Crystals that contain oxygen and their calculated degree of spin polarisation near the Fermi level and net spin moment per atom

The following table reports the degree of spin polarisation near the Fermi level and net spin moment per atom of 12 crystals that contain oxygen. All values were computed at the revPBE level with GPAW 26.7.0. Structural relaxation had been carried out beforehand using PBEsol.

```
crystal           structure  degree of spin polarisation (%)  net moment per atom (μB)
VInO3                   R3c                             97.8                     0.398
InCoO3     cubic perovskite                             68.0                     0.240
NbRuO4                 Cmmm                             22.1                     0.063
MnZnO2                 P3m1                             78.5                     1.239
Fe3SbO6                  R3                             21.6                     0.389
GaCoO3     cubic perovskite                             60.9                     0.251
VPb2SbO6               Pmm2                             81.2                     0.124
VSn2SbO6               Pmm2                             55.7                     0.081
MnFeSb2O6                R3                            100.0                     0.100
Sr2FeCuO6             Fm-3m                             37.6                     0.339
VO2                P4_2/mnm                             96.2                     0.333
Ce2O3                 P-3m1                             96.8                     0.396
```

The highest degree of spin polarisation near the Fermi level in the table is that of MnFeSb2O6, at 100.0 %, whereas Fe3SbO6, at 21.6 %, has the lowest. Within this set, the degree of spin polarisation near the Fermi level does not vary in any consistent way with the net spin moment per atom. It should be kept in mind that not all of these crystals are necessarily synthesisable. The calculations do not address this, and some of the structures are purely hypothetical.